Table of distance to the site's neighbours and change in volume per atom for point defects in crystals that contain palladium

Below are 12 point defects in crystals that contain palladium. For each, the table gives distance to the site's neighbours and change in volume per atom as calculated with CHGNet 0.3.0 in the chgnet package.

```
crystal      crystal structure                                           defect  mean distance to neighbours (Å)  change in volume (%)
SrPdAs                P6_3/mmc                       Cd-doped, cell of 24 atoms                             2.65                  2.03
TiNbPd2Si2              Pmn2_1                                         12.5% As                             2.64                  0.85
PdPtSi2                 P2_1/m                                           25% Ag                             2.75                  0.54
CaPd2Ge2                I4/mmm                                           25% Ga                             2.55                  0.27
InPd                    P4/mmm  6.25% Hg, +1% biaxial strain in the (001) plane                             2.93                  0.12
SrPd2Ge2                I4/mmm                        K-doped, cell of 25 atoms                             3.47                  0.02
PdS                     P4_2/m                       Cu-doped, cell of 32 atoms                             2.35                 -0.08
LuInPd                   P-62m                                         11.1% Sn                             2.78                 -0.13
PdPt3Si2Ge2                 Pm                                         12.5% Al                             2.75                 -0.20
CoPdO2                    R-3m                                           25% Fe                             1.98                 -0.55
Pd                         fcc                                         6.25% Re                             2.73                 -0.72
Co2Pd                   I4/mmm                                         11.1% Cu                             2.64                 -1.01
```

The change in volume per atom of Cd-doped SrPdAs is 2.03 %, the largest here. The change in volume per atom of Co2Pd with 11.1% Cu is -1.01 %, the smallest here. In this table, distance to the site's neighbours and change in volume per atom show no clear relation. The distance to the site's neighbours is almost equal for Cd-doped SrPdAs (2.65 Å) and Co2Pd with 11.1% Cu (2.64 Å). The change in volume per atom is not: 2.03 % against -1.01 %.